### Crystals that contain aluminium: bulk modulus and minimum optical phonon frequency

We report here the bulk modulus and minimum optical phonon frequency of 19 crystals that contain aluminium, as calculated at the MACE-MPA-0 level in MACE.

| crystal | bulk modulus (GPa) | min. optical phonon at Γ (cm⁻¹) |
|---|---|---|
| AlW4C3 (P6_3/mmc) | 272.77 | 35 |
| Al2Ga2Sb3P (R3m) | 54.47 | 42 |
| La2AlFeO6 (C2/m) | 162.01 | 59 |
| Al2Ga3InN6 (P3m1) | 162.40 | 63 |
| Gd2Al4Ga4Co (P4/mmm) | 80.12 | 68 |
| Al5SbAs4 (Cm) | 74.44 | 71 |
| AlInNi2 (P4/mmm) | 145.08 | 71 |
| Al4Ag3 (C2/m) | 82.60 | 77 |
| SrHfAl2O6 (P-3m1) | 149.78 | 88 |
| Al4CoPtRh2 (Cmmm) | 195.49 | 93 |
| TaAlSiC (R3m) | 135.52 | 109 |
| YSc2AlN4 (R3m) | 189.60 | 118 |
| MgAlGa3CdO8 (R3m) | 159.18 | 122 |
| AlCu2Ag (Heusler) | 115.37 | 133 |
| TaNbAl6 (C2/m) | 160.71 | 149 |
| AlCoCuIr (F-43m) | 193.88 | 152 |
| Al3BP2N2 (P-4m2) | 125.59 | 157 |
| Al2Fe6C (P4/mmm) | 200.34 | 157 |
| Al2CoNi (Heusler) | 176.94 | 190 |

We find no evident correlation between the bulk modulus and the minimum optical phonon frequency across these crystals. A similar bulk modulus does not imply a similar minimum optical phonon frequency: La2AlFeO6 and MgAlGa3CdO8, at 162.01 GPa and 159.18 GPa, have minimum optical phonon frequencies of 59 cm⁻¹ and 122 cm⁻¹ respectively.